## Results for volume per atom and maximum atomic spin moment of crystals of space group Cmmm that contain iron

The table below lists the volume per atom and maximum atomic spin moment of 10 crystals of space group Cmmm that contain iron. All values were calculated with PBE using VASP 6.6.1. Compared with measurement, PBE usually yields slightly larger volumes and therefore slightly lower densities.

| crystal | volume per atom (Å³) | max. spin moment of an atom (μB) |
|---|---|---|
| Y11In9Fe4 | 24.11 | 1.83 |
| FeCoPd2 | 13.60 | 3.03 |
| Lu5Fe2B2C5 | 13.33 | 0.99 |
| Fe4PdRu | 12.97 | 2.73 |
| Fe2Ni | 11.49 | 2.57 |
| VZn12Fe | 15.58 | 2.01 |
| Ta3Fe2Rh | 15.12 | 1.53 |
| La2Fe3C6 | 10.82 | 1.57 |
| FeNiPdPt | 13.69 | 3.04 |
| MnFe2Co3 | 11.62 | 3.09 |

Of all entries, the maximum atomic spin moment of MnFe2Co3 is the largest, with 3.09 μB. The maximum atomic spin moment of Lu5Fe2B2C5 is the smallest, with 0.99 μB. For these crystals, knowledge of the volume per atom gives no clear indication of the maximum atomic spin moment. Of the crystals listed, 3 contain palladium. Their mean maximum atomic spin moment is 2.93 μB, against 1.94 μB for the others.